For 8 point defects in crystals that contain lanthanum, the density of states near the Fermi level and outward shift of the neighbours were calculated with PBE using Quantum ESPRESSO. The values are given below.

```
crystal  crystal structure                                      defect  DOS within 0.4 eV of the Fermi level (states/eV per atom)  mean outward shift of neighbours (Å)
LaFeSi              P4/nmm                Fe vacancy, cell of 23 atoms                                                      0.880                                 -0.10
LaIn3           Cu3Au type         In-on-La antisite, cell of 32 atoms                                                      0.545                                 -0.04
LaAu2                 Imma                Au vacancy, cell of 23 atoms                                                      0.745                                 -0.21
LaNi2P2             I4/mmm                Ni vacancy, cell of 24 atoms                                                      0.461                                  0.02
KLaAl8                C2/m  Al vacancy (site 3 of 4), cell of 29 atoms                                                      0.345                                 -0.17
LaSe             rock salt                Se vacancy, cell of 31 atoms                                                      0.651                                  0.02
LaAl3Au               I4mm                La vacancy, cell of 24 atoms                                                      0.388                                 -0.01
La4BiSb               I4mm                Sb vacancy, cell of 29 atoms                                                      1.344                                  0.03
```

The lowest density of states near the Fermi level is obtained for the Al vacancy in KLaAl8 (0.345 states/eV per atom) and the highest density of states near the Fermi level for the Sb vacancy in La4BiSb (1.344 states/eV per atom). When density of states near the Fermi level is compared with outward shift of the neighbours, no clear pattern is found for these crystals.